The table below lists the maximum gap near the Fermi level and defect formation energy of 14 boron vacancies. All values were calculated with PBEsol in VASP.

```
crystal    crystal structure                                               defect  max. gap near the Fermi level (eV)  defect formation energy (eV)
GaBO3                   R-3c                          B vacancy, cell of 39 atoms                                3.08                        10.549
KBe2BO3F2                R32                          B vacancy, cell of 35 atoms                                4.63                        11.646
BaInBO3F2              P-62c                          B vacancy, cell of 47 atoms                                2.56                        10.617
AlInB4N6                  Cm            B vacancy (site 2 of 4), cell of 35 atoms                                0.98                         5.379
BAs                 wurtzite                          B vacancy, cell of 35 atoms                                0.58                         2.129
B                       R-3m            B vacancy (6-fold site), cell of 47 atoms                                0.36                         4.322
AlB5N6                    R3            B vacancy (site 1 of 3), cell of 47 atoms                                4.49                         7.901
B5P4N                     Cm            B vacancy (site 3 of 5), cell of 29 atoms                                0.81                         1.606
B3AsP2                 I-4m2   B vacancy (next to 2 As and 2 P), cell of 29 atoms                                0.38                         3.041
LaBN2                    P-1            B vacancy (site 1 of 3), cell of 23 atoms                                1.33                         5.613
SnPbB2O6                 R-3                          B vacancy, cell of 39 atoms                                2.89                         9.797
AlGaB4N6                  Pm            B vacancy (site 3 of 4), cell of 23 atoms                                1.81                         7.344
B2SbAs                   R3m  B vacancy (next to 3 As and 1 Sb), cell of 27 atoms                                0.59                         1.477
GaBP2                    R3m                          B vacancy, cell of 27 atoms                                0.68                         0.906
```

- Of all crystals in the table, the B vacancy in KBe2BO3F2 has the highest defect formation energy, at 11.646 eV. The lowest defect formation energy belongs to the B vacancy in GaBP2, at 0.906 eV.
- The maximum gap near the Fermi level and the defect formation energy mostly rise together in this table.
- Compare the B vacancy in GaBP2 with the B vacancy in B. The maximum gap near the Fermi level is 0.68 eV for the B vacancy in GaBP2 and 0.36 eV for the B vacancy in B. The defect formation energy, however, is 0.906 eV for the B vacancy in GaBP2 and 4.322 eV for the B vacancy in B, so it is lower for the B vacancy in GaBP2.
- For the 4 crystals that contain oxygen, the mean defect formation energy is 10.652 eV. It is 3.972 eV for all other crystals.

The defects are neutral. Their energies refer to atoms exchanged with the pure elements.